A look at static permittivity, volume per atom and electronic permittivity in crystals of two elements

Calculations with LDA, run in VASP 6.6.1, supplied the static permittivity, volume per atom and electronic permittivity of the 10 crystals of two elements collected in the table below. One column stands apart: the mean atomic mass is read off the formula, not obtained from the calculations.

| crystal | structure | static relative permittivity | volume per atom (Å³) | mean atomic mass (u) | electronic relative permittivity |
|---|---|---|---|---|---|
| SiO2 | P4_32_12 | 4.1 | 14.098 | 20.0 | 2.31 |
| MgO | Pm-3n | 4.5 | 14.092 | 20.2 | 2.60 |
| RbF | rock salt | 6.1 | 20.430 | 52.2 | 2.23 |
| BN | wurtzite | 6.7 | 5.780 | 12.4 | 4.57 |
| BeO | P4_2/mnm | 6.7 | 6.958 | 12.5 | 3.02 |
| Al2O3 | R-3c | 9.7 | 8.376 | 20.4 | 3.22 |
| BaI2 | Pnma | 10.7 | 38.665 | 130.4 | 4.81 |
| CaS | rock salt | 11.4 | 21.643 | 36.1 | 5.39 |
| CaO | rock salt | 14.6 | 13.136 | 28.0 | 3.88 |
| SiO2 | fluorite | 33.0 | 7.693 | 20.0 | 4.24 |

As a rule, crystals with a higher electronic permittivity here also have a higher static permittivity, though the pattern is not without exceptions. BN and CaO go against the tendency: BN has the higher electronic permittivity of the two (4.57 against 3.88), while its static permittivity is lower (6.7 against 14.6). The static permittivity spans a range from 4.1 for SiO2 (P4_32_12) up to 33.0 for SiO2 (fluorite).